Computed band gap, Debye temperature and Young's modulus for crystals that contain gallium

PBE calculations performed in the unnamed plane-wave code provide the band gap, Debye temperature and Young's modulus of the 9 crystals that contain gallium collected here. Of the quantities in the table, the mean atomic mass alone is fixed by the formula and is not a calculated result.

```
crystal,structure,mean atomic mass (u),band gap (eV),elastic Debye temperature (K),Young's modulus (GPa)
GaAgAsCl,I2_12_12_1,72.0,0.41,189,32.96
GaIn2Sb3,Imm2,110.8,0.00,205,54.99
GaIn2Sb2P,P3m1,95.6,0.00,229,61.57
AlGa4InAs6,C222,72.5,0.24,312,92.09
Ga2In2AsP3,Cmm2,67.1,0.42,324,92.93
YGa3,Cu3Au type,74.5,0.00,299,94.72
Al5GaP6,P31m,32.5,1.71,508,116.57
AlGa3P4,P-4m2,45.0,1.62,448,123.94
Sc3Ga2N5,Immm,34.4,1.06,648,253.82
```

No crystal in the table exceeds the Young's modulus of Sc3Ga2N5 (253.82 GPa), and none falls below that of GaAgAsCl (32.96 GPa). Debye temperature and Young's modulus are positively correlated in this set: crystals whose Debye temperature is higher mostly have a higher Young's modulus. One exception concerns AlGa4InAs6 and YGa3. The Debye temperature is higher for AlGa4InAs6 (312 K) than for YGa3 (299 K), whereas the Young's modulus is lower for AlGa4InAs6 (92.09 GPa) than for YGa3 (94.72 GPa).